Calculated density of states near the Fermi level, density and lattice parameter a for crystals of space group I4mm that contain nitrogen

The following table covers 8 crystals of space group I4mm that contain nitrogen and gives their density of states near the Fermi level, density and lattice parameter a as calculated with PBEsol in Quantum ESPRESSO. The calculations do not produce the mean atomic mass. The formula determines it.

```json
[
  {"crystal": "YScBN3", "mean atomic mass (u)": 31, "DOS within 0.2 eV of the Fermi level (states/eV per atom)": 0.0, "density (g/cm³)": 4.42, "a (Å)": 3.44},
  {"crystal": "ZrTi2CN2", "mean atomic mass (u)": 38, "DOS within 0.2 eV of the Fermi level (states/eV per atom)": 0.3, "density (g/cm³)": 6.00, "a (Å)": 3.09},
  {"crystal": "ZrTi3NbN5", "mean atomic mass (u)": 40, "DOS within 0.2 eV of the Fermi level (states/eV per atom)": 0.4, "density (g/cm³)": 6.52, "a (Å)": 3.06},
  {"crystal": "Ti2Nb2VN5", "mean atomic mass (u)": 40, "DOS within 0.2 eV of the Fermi level (states/eV per atom)": 0.5, "density (g/cm³)": 6.90, "a (Å)": 3.01},
  {"crystal": "ZrTiMoN3", "mean atomic mass (u)": 46, "DOS within 0.2 eV of the Fermi level (states/eV per atom)": 0.5, "density (g/cm³)": 7.39, "a (Å)": 3.09},
  {"crystal": "ScInBiN3", "mean atomic mass (u)": 68, "DOS within 0.2 eV of the Fermi level (states/eV per atom)": 0.1, "density (g/cm³)": 8.30, "a (Å)": 3.36},
  {"crystal": "Hf2Ti3CN4", "mean atomic mass (u)": 57, "DOS within 0.2 eV of the Fermi level (states/eV per atom)": 0.4, "density (g/cm³)": 9.10, "a (Å)": 3.08},
  {"crystal": "Ti2VW2N5", "mean atomic mass (u)": 58, "DOS within 0.2 eV of the Fermi level (states/eV per atom)": 0.5, "density (g/cm³)": 10.27, "a (Å)": 2.98}
]
```

The density of states near the Fermi level and the lattice parameter a mostly move in opposite directions across the table. One exception is ZrTiMoN3 compared with ZrTi3NbN5. Its density of states near the Fermi level is higher (0.5 states/eV per atom against 0.4 states/eV per atom), while its lattice parameter a is larger (3.09 Å against 3.06 Å).